# Calculated density of states near the Fermi level, change in volume per atom and substitution energy of zirconium-doped crystals

We calculated the density of states near the Fermi level, change in volume per atom and substitution energy for 19 zirconium-doped crystals and collected the results in the table below. The method was PBEsol, and the program was the unnamed code.

| crystal | crystal structure | defect | DOS within 0.4 eV of the Fermi level (states/eV per atom) | change in volume (%) | substitution energy (eV) |
|---|---|---|---|---|---|
| YMgAg | P-62m | Zr-doped, cell of 27 atoms | 0.86 | −1.5 | 1.0 |
| Ti2N | I4_1/amd | Zr-doped, cell of 30 atoms | 0.47 | 1.6 | 0.4 |
| Ti3VSi4 | Pmmm | Zr-doped, cell of 32 atoms | 0.64 | 1.5 | 0.3 |
| HfTi3N4 | Cmmm | Zr-doped, cell of 32 atoms | 0.40 | 1.6 | 0.2 |
| TiAg | P4/nmm | Zr-doped, cell of 32 atoms | 0.58 | 1.2 | 0.2 |
| HfTa4C5 | R-3m | Zr-doped, cell of 40 atoms | 0.28 | 0.2 | 0.1 |
| Hf4WC5 | R-3m | Zr-doped, cell of 30 atoms | 0.20 | 0.4 | 0.1 |
| TiS | NiAs type | Zr-doped, cell of 36 atoms | 0.56 | 1.3 | 0.0 |
| Sc4Ir7Si6 | Im-3m | Zr-doped, cell of 34 atoms | 0.42 | 0.2 | 0.0 |
| HfTi4N5 | R-3m | Zr-doped, cell of 40 atoms | 0.39 | 0.2 | 0.0 |
| NaTiO2 | R3m | Zr-doped, cell of 28 atoms | 0.41 | 3.0 | 0.0 |
| Ru | hcp | Zr-doped, cell of 36 atoms | 0.82 | 1.4 | −0.1 |
| NbWCN | Pmm2 | Zr-doped, −4.5% biaxial strain in the (010) plane, cell of 32 atoms | 0.20 | 1.1 | −0.5 |
| Au5Sn | R32 | Zr-doped, cell of 24 atoms | 0.33 | −0.4 | −1.5 |
| Cu3BiSe4 | I-42m | Zr-doped, cell of 32 atoms | 0.56 | −1.1 | −2.3 |
| WN | WC type | Zr-doped, cell of 36 atoms | 0.49 | 0.9 | −3.4 |
| Pd | fcc | Zr-doped, cell of 27 atoms | 1.43 | 1.2 | −4.1 |
| RuO2 | P4_2/mnm | Zr-doped, cell of 24 atoms | 0.64 | 3.1 | −5.9 |
| IrO2 | P4_2/mnm | Zr-doped, cell of 24 atoms | 0.44 | 2.8 | −6.6 |

The change in volume per atom was largest for Zr-doped RuO2 at 3.1 % and smallest for Zr-doped YMgAg at −1.5 %. Sorting the crystals by change in volume per atom did not put the density of states near the Fermi level in any clear order. The mean change in volume per atom was 3.0 % for the 3 crystals that contain oxygen and 0.6 % for all the others. In these calculations the defects carried no charge, and the energies assumed that atoms were exchanged with the pure elements.